## Films with (11-20) faces that contain phosphorus: electron affinity, band gap and ionisation energy

Each of the 12 films with (11-20) faces that contain phosphorus in the table was calculated with PBEsol in Quantum ESPRESSO, and the table gives the resulting electron affinity, band gap and ionisation energy.

| crystal | crystal structure | film | electron affinity (eV) | band gap (eV) | ionisation energy (eV) |
|---|---|---|---|---|---|
| Al2In3P5(11-20) | R3m | 4.0 Å | 3.75 | 1.89 | 5.643 |
| Al2GaInP4(11-20) | P3m1 | 7.8 Å | 3.86 | 1.78 | 5.644 |
| GaIn2As2P(11-20) | P3m1 | 4.2 Å | 3.66 | 1.60 | 5.252 |
| GaIn4As4P(11-20) | R3m | 4.2 Å | 3.66 | 1.55 | 5.202 |
| Al3As2P(11-20) | P3m1 | 7.9 Å | 4.39 | 1.10 | 5.496 |
| In2AsP(11-20) | R3m | 8.4 Å | 4.02 | 1.05 | 5.062 |
| AlGa2As2P(11-20) | P3m1 | 7.9 Å | 4.20 | 1.02 | 5.222 |
| GaInP2(11-20) | R3m | 7.9 Å | 4.12 | 0.95 | 5.064 |
| In2B2AsP3(11-20) | – | 7 Å, As at the surface | 4.40 | 0.55 | 4.949 |
| Al2GaAsP2(11-20) | P3m1 | 5.9 Å | 5.16 | 0.33 | 5.491 |
| Ga3AsP2(11-20) | P3m1 | 5.8 Å | 5.01 | 0.26 | 5.263 |
| Be3Si3SbP5(11-20) | – | 11 Å, Sb at the surface | 4.75 | 0.20 | 4.954 |

Crystals with a larger band gap tend to have a smaller electron affinity, though not in every case. The comparison of Al2GaInP4(11-20) with GaIn4As4P(11-20) runs against the tendency: the band gap of Al2GaInP4(11-20) is larger (1.78 eV against 1.55 eV), whereas its electron affinity is larger (3.86 eV against 3.66 eV).